This table holds calculated values for 12 crystals that contain aluminium. It gives their band gaps. HSE06 in VASP 6.6.1 was used. The structures come from an earlier relaxation with r2SCAN. The column for mean atomic mass follows directly from each formula.

| crystal | structure | mean atomic mass (u) | band gap (eV) |
|---|---|---|---|
| VAl | Cmmm | 39 | 0.00 |
| Al4InSb2P3 | Cm | 56 | 1.65 |
| AlIn2P2N | P3m1 | 55 | 0.00 |
| Al3GaSb2As2 | Amm2 | 68 | 1.18 |
| Al2GaInN4 | Cm | 37 | 2.69 |
| AlGaRh2 | Heusler | 76 | 0.00 |
| AlCuS2 | R-3m | 39 | 2.50 |
| Ga3AlN4 | Cm | 37 | 3.69 |
| ScAlInN3 | P3m1 | 38 | 1.99 |
| Al3GaSbAs3 | Amm2 | 62 | 0.93 |
| AlGaInN3 | P3m1 | 42 | 1.98 |
| AlN | R3m | 20 | 5.12 |

The mean atomic mass and the band gap tend to move in opposite directions. A higher mean atomic mass mostly goes with a smaller band gap. Compare Al4InSb2P3 and VAl. Al4InSb2P3 has a higher mean atomic mass, 56 u against 39 u. Yet its band gap is larger, 1.65 eV against 0.00 eV. The mean band gap is 2.58 eV for the crystals that contain nitrogen. There are 6 of them. The mean for all other crystals is 1.04 eV.